Table of longitudinal speed of sound and maximum zone-centre phonon frequency without LO shift for crystals of three elements

The table lists the longitudinal speed of sound and maximum zone-centre phonon frequency without LO shift of 10 crystals of three elements, all calculated with PET-OMat-S in UPET.

```
crystal,structure,longitudinal speed of sound (km/s),"max. phonon at Γ, no LO shift (cm⁻¹)"
LuSc4N5,I4/m,8.06,553.68
Re3MoO12,Cmmm,7.82,880.84
HfTa2Si6,C222,6.08,385.75
HfGeO4,I-4m2,6.02,715.80
TiTaSi,P-62m,5.78,472.62
TiNbS4,Cmmm,5.75,394.51
TiNbMo2,Imm2,5.49,248.25
Co2AgIr,P3m1,4.62,281.57
AgPtW2,Pmm2,4.25,201.43
Pt2SiGe,P2_1/m,4.18,375.10
```

The highest longitudinal speed of sound in the table, 8.06 km/s, was found for LuSc4N5. The lowest, 4.18 km/s, was found for Pt2SiGe. Crystals with a higher longitudinal speed of sound mostly had a higher maximum zone-centre phonon frequency without LO shift as well.

HfTa2Si6 and TiTaSi went against this. With a longitudinal speed of sound of 6.08 km/s, HfTa2Si6 exceeded TiTaSi, at 5.78 km/s, yet the maximum zone-centre phonon frequency without LO shift of HfTa2Si6 was 385.75 cm⁻¹ and thus lower than the 472.62 cm⁻¹ of TiTaSi. In the comparison of TiNbMo2 with Pt2SiGe, the tendency was broken as well. The longitudinal speed of sound of TiNbMo2 was higher than that of Pt2SiGe (5.49 km/s against 4.18 km/s), but its maximum zone-centre phonon frequency without LO shift was lower (248.25 cm⁻¹ against 375.10 cm⁻¹).